# On the estimated Vickers hardness and mean nearest-neighbour distance of crystals that contain indium

Listed below are the estimated Vickers hardness and mean nearest-neighbour distance of 11 crystals that contain indium, each of them calculated at the PET-OMAD-S level with UPET 0.3.1.

| crystal | structure | estimated Vickers hardness (GPa) | mean nearest-neighbour distance (Å) |
|---|---|---|---|
| Al2Ga3InN6 | R3 | 14.32 | 1.9307 |
| InB4P5 | Cm | 14.03 | 2.0203 |
| Al2In3Sb3As2 | R3m | 3.50 | 2.6444 |
| AlIn4As5 | I-4m2 | 3.92 | 2.5875 |
| GaInAsP | Pmm2 | 4.85 | 2.4497 |
| Al3Ga2In2As7 | I-4m2 | 4.71 | 2.4872 |
| InBP2 | R3m | 6.71 | 2.1183 |
| Al5GaInAs6P | Cm | 5.26 | 2.4436 |
| Ga2In2AsN3 | Pm | 6.22 | 2.0549 |
| Ga3InAsP3 | P3m1 | 5.64 | 2.3948 |
| In7SbAs5P | R3m | 3.71 | 2.6303 |

Looking across the table, the estimated Vickers hardness is mostly lower where the mean nearest-neighbour distance is larger, even if this does not hold for every pair of crystals. The comparison between InBP2 and Ga2In2AsN3 does not fit this picture. The mean nearest-neighbour distance of InBP2 is 2.1183 Å, larger than the 2.0549 Å of Ga2In2AsN3, but the estimated Vickers hardness of InBP2 is higher, at 6.71 GPa compared with 6.22 GPa. Within this set, Al2In3Sb3As2 has the largest mean nearest-neighbour distance, at 2.6444 Å, whereas Al2Ga3InN6 has the smallest mean nearest-neighbour distance, at 1.9307 Å.